Fermi velocity, elastic constant C13 and elastic constant C33 in crystals of space group I4/mmm from calculations

For 7 crystals of space group I4/mmm, the Fermi velocity, elastic constant C13 and elastic constant C33 were calculated with LDA. The calculations were done in GPAW. The table shows the results.

```
crystal  mean Fermi velocity (×10⁵ m/s)  C13 (GPa)  C33 (GPa)
W2Mo                               7.38        207      548.0
TaW2                               8.66        197      479.2
NbW2                               8.48        185      471.2
Au                                13.78        180      261.8
Ga                                16.57         71       65.3
Sn                                15.43         57       81.8
In                                15.46         49       55.5
```

The columns for Fermi velocity and elastic constant C33 show a trend. The elastic constant C33 mostly decreases as the Fermi velocity increases. Comparing TaW2 and NbW2 shows an exception. The Fermi velocity is higher for TaW2 (8.66 ×10⁵ m/s) than for NbW2 (8.48 ×10⁵ m/s). The elastic constant C33, however, is higher for TaW2 (479.2 GPa) than for NbW2 (471.2 GPa). I split the table into two groups. The 3 crystals that contain tungsten have a mean Fermi velocity of 8.17 ×10⁵ m/s. For the rest, the mean is 15.31 ×10⁵ m/s.